### Point defects in crystals that contain oxygen: maximum gap near the Fermi level, distance to the site's neighbours and substitution energy

Below are the maximum gap near the Fermi level, distance to the site's neighbours and substitution energy of 10 point defects in crystals that contain oxygen, each obtained from a PBE calculation in VASP 6.6.1.

| crystal | crystal structure | defect | max. gap near the Fermi level (eV) | mean distance to neighbours (Å) | substitution energy (eV) |
|---|---|---|---|---|---|
| LiO | P6_3/mmc | S-doped, cell of 32 atoms | 1.522 | 1.7383 | 1.736 |
| WO3 | P4/nmm | Ta-doped, cell of 32 atoms | 0.906 | 1.9483 | -0.628 |
| ScAl2InO6 | R3 | Ge-doped, cell of 40 atoms | 2.933 | 1.9497 | 5.526 |
| Zr3HfO8 | P-4m2 | Nb-doped, cell of 48 atoms | 3.339 | 2.0031 | 3.272 |
| InGaZnO4 | R3m | Mg-doped, cell of 28 atoms | 1.329 | 2.0125 | -2.616 |
| VInB2O6 | R-3 | Ti-doped, cell of 40 atoms | 2.336 | 2.0226 | -1.556 |
| YAlO3 | Imma | Sc-doped, cell of 40 atoms | 4.054 | 2.1876 | 0.816 |
| Mg2Zn3O5 | R3m | F-doped, cell of 30 atoms | 1.045 | 2.2188 | 0.059 |
| Fe2BiSbO6 | R3 | Pb-doped, cell of 40 atoms | 0.498 | 2.3405 | 1.590 |
| LaCuSO | P4/nmm | Te-doped, cell of 32 atoms | 1.615 | 2.6798 | 0.850 |

For Te-doped LaCuSO the distance to the site's neighbours is 2.6798 Å, the largest distance to the site's neighbours listed. For S-doped LiO it is 1.7383 Å, the smallest distance to the site's neighbours listed. The distance to the site's neighbours and the substitution energy show no consistent connection here. Although Ta-doped WO3 and Ge-doped ScAl2InO6 are close in distance to the site's neighbours (1.9483 Å and 1.9497 Å), the substitution energy of Ta-doped WO3 is -0.628 eV and that of Ge-doped ScAl2InO6 is 5.526 eV. Defects are neutral. Energies refer to atoms exchanged with the pure elements.